Each of the 10 point defects in crystals that contain arsenic in the table was calculated with r2SCAN in GPAW 26.7.0, and the rows give the resulting maximum atomic spin moment and gap between filled and empty levels.

```
crystal   crystal structure                                             defect  max. spin moment of an atom (μB)  gap between filled and empty levels (eV)
InAs            zinc blende                                             25% Mn                               3.9                                     0.000
AlGa4As5                R3m                         Fe-doped, cell of 30 atoms                               3.5                                     0.158
BAsO4                   I-4                 B-on-As antisite, cell of 30 atoms                               0.3                                     1.363
GaAlAs2                P3m1         Ga vacancy (site 1 of 3), cell of 47 atoms                               0.2                                     0.000
BiAsO4               P2_1/c                   H interstitial, cell of 25 atoms                               0.2                                     1.268
Tl3AsSe3                R3m                          I-doped, cell of 28 atoms                               0.1                                     0.224
K2SnAs2                Ibam                         Bi-doped, cell of 30 atoms                               0.1                                     0.365
AlBAs2           I2_12_12_1         As vacancy (site 3 of 3), cell of 31 atoms                               0.1                                     0.000
B12AsP                  R3m          B vacancy (site 3 of 4), cell of 55 atoms                               0.1                                     0.567
Al6As5P                  Pm  As-on-Al antisite (site 5 of 6), cell of 24 atoms                               0.0                                     0.033
```

For this set of crystals, knowing the gap between filled and empty levels says little about the maximum atomic spin moment. The maximum atomic spin moment spans from 0.0 μB for the As-on-Al antisite in Al6As5P to 3.9 μB for InAs with 25% Mn.